# Calculated bulk modulus, longitudinal speed of sound, lattice parameter c and volume per atom of crystals of space group Cm that contain phosphorus

For each of the 14 crystals of space group Cm that contain phosphorus below, the bulk modulus, longitudinal speed of sound, lattice parameter c and volume per atom were calculated with r2SCAN, using the unnamed code.

| crystal | bulk modulus (GPa) | longitudinal speed of sound (km/s) | c (Å) | volume per atom (Å³) |
|---|---|---|---|---|
| W2PN3 | 298.27 | 6.867 | 5.264 | 11.01 |
| W2P3N | 195.91 | 6.026 | 5.707 | 14.55 |
| B4SbAsP2 | 140.49 | 8.336 | 5.864 | 13.69 |
| ScAlInBP4 | 72.47 | 6.050 | 6.357 | 18.85 |
| Al2B4Sb2As3P | 99.51 | 6.574 | 6.374 | 17.90 |
| CuAgSi4P6 | 99.20 | 6.982 | 6.547 | 18.61 |
| Al6SbAs4P | 73.75 | 5.996 | 6.648 | 23.46 |
| AlIn2BP4 | 83.47 | 6.017 | 6.742 | 20.48 |
| Ga4SbAsP2 | 72.26 | 5.270 | 6.950 | 22.88 |
| AlInP2 | 78.96 | 6.056 | 6.969 | 22.95 |
| Al4SbAsP2 | 75.33 | 6.385 | 6.979 | 23.15 |
| In6SbAs4P | 56.17 | 4.140 | 7.134 | 29.03 |
| Sc2AlBP4 | 82.59 | 6.492 | 7.487 | 19.28 |
| In4SbAsP2 | 57.12 | 4.279 | 7.492 | 28.66 |

W2PN3 has the highest bulk modulus in the table, at 298.27 GPa, while In6SbAs4P has the lowest, at 56.17 GPa. There is a broad tendency for the bulk modulus to fall as the volume per atom rises, with some exceptions. AlInP2 and ScAlInBP4 run against this trend. The volume per atom of AlInP2 is larger (22.95 Å³ versus 18.85 Å³), while its bulk modulus is higher (78.96 GPa versus 72.47 GPa). For B4SbAsP2 140.49 GPa, Al4SbAsP2 75.33 GPa, Ga4SbAsP2 72.26 GPa, In4SbAsP2 57.12 GPa, which differ only in one element taken from successive rows of the same group, the bulk modulus drops each time.